Below, 9 crystals that contain titanium with their shear modulus, electron mean free path at 300 K and elastic constant C33, each value calculated at the PBEsol level in the unnamed plane-wave code.

<table>
<tr><th>crystal</th><th>structure</th><th>shear modulus (GPa)</th><th>electron mean free path at 300 K (nm)</th><th>C33 (GPa)</th></tr>
<tr><td>TiTaNbC3</td><td>I4mm</td><td>224</td><td>5.7</td><td>683.66</td></tr>
<tr><td>Ti2NbCN2</td><td>P3m1</td><td>197</td><td>3.7</td><td>515.17</td></tr>
<tr><td>TiTa3N2</td><td>P3m1</td><td>125</td><td>6.1</td><td>447.44</td></tr>
<tr><td>Ti3TaAl2N2</td><td>P3m1</td><td>123</td><td>6.7</td><td>322.37</td></tr>
<tr><td>TiCuW</td><td>P4/nmm</td><td>92</td><td>9.9</td><td>316.08</td></tr>
<tr><td>TiAl5Rh</td><td>P4/mmm</td><td>69</td><td>9.5</td><td>221.00</td></tr>
<tr><td>MgTi4InC2</td><td>P-6m2</td><td>46</td><td>9.8</td><td>216.73</td></tr>
<tr><td>HfTiSi</td><td>P-62m</td><td>94</td><td>8.9</td><td>208.80</td></tr>
<tr><td>TiAg3</td><td>P4/mmm</td><td>35</td><td>6.2</td><td>157.30</td></tr>
</table>

Shear modulus and electron mean free path at 300 K run against each other here: a higher shear modulus mostly comes with a shorter electron mean free path at 300 K. TiCuW goes against this: its shear modulus is higher than that of TiAg3 (92 GPa against 35 GPa), yet its electron mean free path at 300 K is longer (9.9 nm against 6.2 nm).

Mean electron mean free path at 300 K: 5.5 nm for the 3 crystals that contain nitrogen, 8.3 nm for the remaining ones. The electron mean free path at 300 K of TiCuW is the longest in the set (9.9 nm), and that of Ti2NbCN2 is the shortest (3.7 nm).